### Computed volume per atom and band gap for crystals that contain hydrogen

The table below collects the volume per atom and band gap for 12 crystals that contain hydrogen, computed with r2SCAN in VASP 6.6.1.

```json
[
  {"crystal": "PdH", "structure": "rock salt", "volume per atom (Å³)": 8.7, "band gap (eV)": 0.000},
  {"crystal": "Na3SiH7", "structure": "P4/mbm", "volume per atom (Å³)": 10.2, "band gap (eV)": 2.954},
  {"crystal": "CdH2", "structure": "fluorite", "volume per atom (Å³)": 10.8, "band gap (eV)": 0.000},
  {"crystal": "TeH2O3", "structure": "P1", "volume per atom (Å³)": 11.1, "band gap (eV)": 3.998},
  {"crystal": "Zn4AsPH2O10", "structure": "P1", "volume per atom (Å³)": 11.2, "band gap (eV)": 3.417},
  {"crystal": "MnH4BrClO2", "structure": "Cm", "volume per atom (Å³)": 13.8, "band gap (eV)": 3.034},
  {"crystal": "RbCdHCO3", "structure": "P-6m2", "volume per atom (Å³)": 14.4, "band gap (eV)": 1.581},
  {"crystal": "TiHS2", "structure": "Cmcm", "volume per atom (Å³)": 15.2, "band gap (eV)": 0.000},
  {"crystal": "BaH2", "structure": "rutile", "volume per atom (Å³)": 25.1, "band gap (eV)": 2.285},
  {"crystal": "Ba2HI2F", "structure": "P2_1/m", "volume per atom (Å³)": 29.2, "band gap (eV)": 3.941},
  {"crystal": "BaHI", "structure": "P4/nmm", "volume per atom (Å³)": 29.2, "band gap (eV)": 3.176},
  {"crystal": "BaSbH", "structure": "R3m", "volume per atom (Å³)": 30.8, "band gap (eV)": 0.654}
]
```

Of all the crystals here, BaSbH gives the largest volume per atom, 30.8 Å³, and PdH the smallest volume per atom, 8.7 Å³. As for volume per atom and band gap, I can't see a clear link between them in these numbers. On average, the 4 crystals that contain barium come to a volume per atom of 28.6 Å³, while the remaining crystals average 11.9 Å³. Some of these crystals exist only on paper, and calculations of this kind cannot tell whether all of them can be made.